# The surface energy and mean nearest-neighbour distance of films that contain oxygen

Calculations with PBE in Quantum ESPRESSO gave the surface energy and mean nearest-neighbour distance of 9 films that contain oxygen, which are collected in the table below.

\begin{tabular}{lrrrr}
\hline
crystal & crystal structure & film & surface energy (J/m²) & mean nearest-neighbour distance (Å) \\
\hline
Si2N2O(010) & Cmc2\_1 & 5.5 Å & 2.0 & 1.64 \\
SiO2(110) & C222\_1 & 13.1 Å & 1.8 & 1.59 \\
GeO2(001) & P4\_12\_12 & 7.3 Å & 1.4 & 1.73 \\
LuTaO4(010) & C2/c & 10.9 Å & 1.3 & 1.93 \\
ZrO2(001) & I4\_1/amd & 5.4 Å & 1.1 & 2.08 \\
Ca4ZnO5(110) & I4/m & 10.6 Å & 1.1 & 2.21 \\
HfGeO4(100) & Cmmm & 9.8 Å & 0.9 & 1.92 \\
NbSi2BiO8(100) & I-4m2 & 3.4 Å & 0.6 & 1.72 \\
SiCO4(010) & Cc & 7.8 Å & -0.2 & 1.41 \\
\hline
\end{tabular}

Of the crystals in the table, Si2N2O(010) had the highest surface energy, at 2.0 J/m², and SiCO4(010) the lowest, at -0.2 J/m². No clear relation between the surface energy and the mean nearest-neighbour distance was apparent in this table.